Mean nearest-neighbour distance and transverse speed of sound across crystals that contain iodine

For 9 crystals that contain iodine, I give the mean nearest-neighbour distance and transverse speed of sound below. These are calculated values, obtained with PET-MAD-S 1.6 as implemented in UPET. I took the mean atomic mass from the formula, not from the calculations.

| crystal | structure | mean atomic mass (u) | mean nearest-neighbour distance (Å) | transverse speed of sound (km/s) |
|---|---|---|---|---|
| Cs3IBr2 | P-6m2 | 114 | 3.7059 | 1.1 |
| CsPbI3 | Pnma | 144 | 3.3368 | 1.1 |
| SrTl2PbI6 | C2/m | 146 | 3.2975 | 1.1 |
| Rb2AgSbI6 | P4/mmm | 116 | 3.1564 | 1.3 |
| CsRbPtI6 | F-43m | 131 | 2.9983 | 1.1 |
| Ba2HI2F | P-4m2 | 91 | 2.9974 | 1.7 |
| Cs4Au4I3Br9 | Amm2 | 121 | 2.8054 | 1.0 |
| CuI | zinc blende | 95 | 2.6029 | 1.6 |
| Ag10P2S8ICl3 | Cm | 68 | 2.3623 | 1.4 |

As a rule, the transverse speed of sound is lower where the mean atomic mass is higher, with some exceptions. I note an exception in SrTl2PbI6 and Cs4Au4I3Br9. The mean atomic mass is 146 u for SrTl2PbI6 and 121 u for Cs4Au4I3Br9, and the transverse speed of sound is 1.1 km/s and 1.0 km/s, so the transverse speed of sound of SrTl2PbI6 is higher.